### Computed maximum atomic spin moment and band gap on the k-point mesh for crystals that contain chromium

The table lists the maximum atomic spin moment and band gap on the k-point mesh of 7 crystals that contain chromium, calculated with r2SCAN in VASP. The geometries come from an earlier relaxation with PBE+U. Gaps under 0.1 eV are given as zero. Only the mean atomic mass is taken directly from the formula.

```
crystal      structure  max. spin moment of an atom (μB)  gap on the k-point mesh (eV)  mean atomic mass (u)
NaCr2IO6        I4/mmm                              3.90                           0.0                 34.99
CrNiAgF6          C2/c                              2.86                           1.9                 36.95
Nb2Zn2Cr2O9         P1                              3.63                           0.2                 37.64
CrAg2GeO5       P4/nmm                              2.45                           0.0                 46.71
Cr9CuAg2O16      P-4m2                              3.10                           0.0                 35.83
Mn4CrB3O10          Cm                              4.56                           1.2                 25.79
CrNiAgO4        P2_1/m                              1.64                           0.0                 40.37
```

The maximum atomic spin moment ranges from 1.64 μB for CrNiAgO4 to 4.56 μB for Mn4CrB3O10. The mean atomic mass and the maximum atomic spin moment tend to move in opposite directions across the table. A counterexample is Nb2Zn2Cr2O9, whose mean atomic mass of 37.64 u is higher than the 36.95 u of CrNiAgF6, while its maximum atomic spin moment, 3.63 μB, is larger than the 2.86 μB found for CrNiAgF6.